This log entry collects the formation energy and mean nearest-neighbour distance of 10 crystals of two elements, calculated at the PBE level in VASP 6.6.1.

```json
[
  {"crystal": "TaCo3", "structure": "R-3m", "formation energy (eV/atom)": -0.238, "mean nearest-neighbour distance (Å)": 2.4898},
  {"crystal": "LaMg", "structure": "CsCl type", "formation energy (eV/atom)": -0.123, "mean nearest-neighbour distance (Å)": 3.4341},
  {"crystal": "Cu5Pd", "structure": "C2/m", "formation energy (eV/atom)": -0.046, "mean nearest-neighbour distance (Å)": 2.5621},
  {"crystal": "YMg", "structure": "CsCl type", "formation energy (eV/atom)": -0.108, "mean nearest-neighbour distance (Å)": 3.2910},
  {"crystal": "TiSi2", "structure": "Cmcm", "formation energy (eV/atom)": -0.563, "mean nearest-neighbour distance (Å)": 2.5037},
  {"crystal": "FeCo3", "structure": "Fm-3m", "formation energy (eV/atom)": 0.031, "mean nearest-neighbour distance (Å)": 2.4441},
  {"crystal": "TiW4", "structure": "C2/m", "formation energy (eV/atom)": -0.068, "mean nearest-neighbour distance (Å)": 2.7313},
  {"crystal": "ZrCd2", "structure": "I4/mmm", "formation energy (eV/atom)": -0.119, "mean nearest-neighbour distance (Å)": 3.1074},
  {"crystal": "RhIr5", "structure": "Pmm2", "formation energy (eV/atom)": 0.062, "mean nearest-neighbour distance (Å)": 2.7228},
  {"crystal": "Al5Cu", "structure": "P2/m", "formation energy (eV/atom)": -0.031, "mean nearest-neighbour distance (Å)": 2.7301}
]
```

Range of formation energy: from -0.563 eV/atom for TiSi2 up to 0.062 eV/atom for RhIr5. No clear relation between mean nearest-neighbour distance and formation energy shows up in this table. A pair worth recording: TaCo3 and TiSi2, nearly matched in mean nearest-neighbour distance (2.4898 Å, 2.5037 Å) but clearly apart in formation energy (-0.238 eV/atom, -0.563 eV/atom).